**Electron affinity and band gap for a set of films that contain zinc**

In this table, 10 films that contain zinc appear with their electron affinity and band gap. None of the numbers were measured. All were calculated with PBE+D3(BJ) in SIESTA 5.4.2. All structures were first relaxed with PBEsol, and these relaxed structures were used here.

| crystal | crystal structure | film | electron affinity (eV) | band gap (eV) |
|---|---|---|---|---|
| ZnSb2O6(001) | P4_2/mnm | 18.7 Å | 6.2 | 0.625 |
| ZnSnO3(001) | C2/m | 11.8 Å | 5.9 | 1.646 |
| ZnCdHg4Se6(010) | Cm | 19.2 Å | 4.9 | 0.514 |
| MgZn2CdO4(010) | Cm | 8.3 Å | 4.2 | 1.450 |
| ZnGa2S4(101) | I-42m | 18.6 Å | 4.0 | 2.048 |
| Mg3ZnSe4(11-20) | R-3m | 9.6 Å | 3.9 | 0.762 |
| MgZnSeS(11-20) | R3m | 8.0 Å | 3.3 | 2.746 |
| ZnTe(10-10) | wurtzite | 14.8 Å | 3.2 | 1.901 |
| MgZnO2(11-20) | R3m | 8.1 Å | 3.1 | 2.079 |
| MgZn3S4(100) | Pmn2_1 | 7.7 Å | 2.9 | 3.239 |

At the top end of the electron affinity range stands ZnSb2O6(001) with 6.2 eV. The bottom end is MgZn3S4(100) with 2.9 eV. As a tendency, electron affinity drops as band gap grows. Entries with a larger band gap generally show a smaller electron affinity. One exception is ZnSnO3(001): its band gap is larger than that of Mg3ZnSe4(11-20) (1.646 eV against 0.762 eV), yet its electron affinity is larger, at 5.9 eV against 3.9 eV. The 5 crystals that contain magnesium have a mean electron affinity of 3.5 eV. For the others, the mean is 4.8 eV.